**Computed mean nearest-neighbour distance, band gap and density for crystals that contain magnesium**

Using r2SCAN as implemented in VASP, we obtain the mean nearest-neighbour distance, band gap and density of 10 crystals that contain magnesium, shown in the table.

| crystal | structure | mean nearest-neighbour distance (Å) | band gap (eV) | density (g/cm³) |
|---|---|---|---|---|
| MgSc2HfO6 | P-3m1 | 2.03 | 3.517 | 5.3 |
| MgZnO2 | Imma | 2.11 | 2.530 | 5.3 |
| LuMgNO | P4/mmm | 2.23 | 1.324 | 8.0 |
| MgZn2S3 | Imm2 | 2.35 | 3.114 | 3.4 |
| Mg2InCuSe4 | P1 | 2.50 | 0.326 | 4.4 |
| MgCu2 | P6/mmm | 2.54 | 0.000 | 5.9 |
| MgCuSn | half-Heusler | 2.67 | 0.000 | 5.8 |
| Mg7CdSi4 | P-43m | 2.73 | 0.000 | 2.6 |
| LiMg2Ag3 | P-3m1 | 2.80 | 0.000 | 6.1 |
| BaMgGe | half-Heusler | 3.18 | 0.319 | 3.9 |

Crystals that contain oxygen, 3 in number, reach a mean band gap of 2.457 eV, while the others reach 0.537 eV. Crystals with a larger mean nearest-neighbour distance tend to have a smaller band gap, although the trend is not strict. The tendency does not hold for BaMgGe and MgCu2. With a mean nearest-neighbour distance of 3.18 Å, BaMgGe exceeds MgCu2 (2.54 Å) in this respect, but its band gap of 0.319 eV is larger than that of MgCu2, which is 0.000 eV.